We begin with a table of 15 films with (010) faces and their density of states near the Fermi level and work function. The values come from calculations with PBEsol, carried out in Quantum ESPRESSO.

| crystal | crystal structure | film | DOS within 0.2 eV of the Fermi level (states/eV per atom) | work function (eV) |
|---|---|---|---|---|
| NiSi(010) | Pmmn | 11.5 Å | 0.35 | 4.963 |
| NbAl2Ru3(010) | Cmmm | 12.7 Å | 0.46 | 4.734 |
| TiTa(010) | Cmmm | 9.2 Å | 1.79 | 4.731 |
| PdPtTe2(010) | P2_1/m | 8.0 Å | 0.42 | 4.652 |
| CuAuSn2(010) | Imm2 | 15.7 Å | 0.43 | 4.532 |
| WMo3Si8(010) | Immm | 11.7 Å | 0.37 | 4.484 |
| CuIrGe2(010) | Pnnm | 6.6 Å | 0.58 | 4.477 |
| WMoSi4(010) | Cmmm | 7.8 Å | 0.50 | 4.456 |
| PdPtSiGe(010) | Pmc2_1 | 18.3 Å | 0.33 | 4.350 |
| HfGe2(010) | Cmcm | 7.4 Å | 0.53 | 4.240 |
| Al2RuN3(010) | Pmmn | 6.2 Å | 0.56 | 4.003 |
| Zr2HfNi3(010) | – | 15 Å, Hf at the surface | 0.83 | 3.961 |
| Hf2Ta3C5(010) | Immm | 9.0 Å | 0.22 | 3.653 |
| ZrNi(010) | – | 15 Å, Zr at the surface | 0.87 | 3.651 |
| ZrTiN2(010) | C2/m | 14.0 Å | 0.39 | 2.845 |

Knowing the work function of a crystal here tells us little about its density of states near the Fermi level.